Below are the bulk modulus and Debye temperature of 7 crystals of four elements. They come from PET-MAD-S 1.6 calculations in UPET.

```
crystal               bulk modulus (GPa)  elastic Debye temperature (K)
K6NbVSe8 (R3)                      17.62                         132.04
CdHg4Te4Se (P1)                    39.88                         133.37
InCuPdBi (P3m1)                    84.32                         178.34
NaLuSeS (I4_1md)                   53.80                         305.25
ZnGeAsP (I2_12_12_1)               69.97                         357.93
ScAl3Ga4P8 (Fmm2)                  77.87                         398.88
HfTi2TaSi8 (Pm)                   141.13                         524.08
```

The Debye temperature ranges from 132.04 K for K6NbVSe8 to 524.08 K for HfTi2TaSi8. A trend links the two properties. When the Debye temperature is higher, the bulk modulus is usually higher as well. An exception is ZnGeAsP. Its Debye temperature of 357.93 K is higher than the 178.34 K of InCuPdBi. Its bulk modulus of 69.97 GPa is lower than the 84.32 GPa of InCuPdBi.